### Table: minimum direct gaps for crystals that contain selenium

Below are calculated minimum direct gaps for 17 crystals that contain selenium. The method throughout is HSE03, and the code is VASP. The crystal structures were relaxed beforehand with PBE, not with the method used for these values. Keep in mind that the mean atomic mass is fixed by the formula and is not an output of the calculations.

| crystal | structure | mean atomic mass (u) | minimum direct gap (eV) |
|---|---|---|---|
| ZnSeO4 | Pnma | 34.72 | 3.785 |
| Mg2SeS | P3m1 | 39.91 | 3.541 |
| AlAgSeS | Cc | 61.47 | 2.344 |
| MgCd2Se2S | Imm2 | 73.19 | 1.965 |
| Cd2SeS | P3m1 | 83.96 | 1.444 |
| Zn2TeSe | P-4m2 | 84.33 | 1.621 |
| Hf4SeS7 | R3m | 84.78 | 1.099 |
| Cd6TeSe2S3 | P3m1 | 88.02 | 0.482 |
| ZnCdTeSe | P3m1 | 96.09 | 0.545 |
| SrLa4HgSe8 | I-4 | 105.40 | 0.969 |
| Mg2Pb3Se5 | I4/mmm | 106.51 | 1.026 |
| MgHgTeSe | R3m | 107.87 | 0.511 |
| TaBiSe4 | I4_1/a | 117.64 | 0.883 |
| ZnHgTeSe | R3m | 118.14 | 0.335 |
| Pb2SeS | Pmm2 | 131.36 | 0.779 |
| Pb4Te2SeS | P2/m | 149.38 | 0.925 |
| Pb3TeSe2 | Immm | 151.19 | 0.747 |

The largest minimum direct gap belongs to ZnSeO4, with 3.785 eV, and the smallest minimum direct gap to ZnHgTeSe, with 0.335 eV. Where the minimum direct gap is larger, the mean atomic mass is usually lower. Take Pb4Te2SeS (minimum direct gap 0.925 eV, mean atomic mass 149.38 u) and Cd6TeSe2S3 (minimum direct gap 0.482 eV, mean atomic mass 88.02 u). The first has the larger minimum direct gap, but its mean atomic mass is higher, which goes against the trend. The 7 crystals that contain tellurium have a mean minimum direct gap of 0.738 eV. The others average 1.784 eV.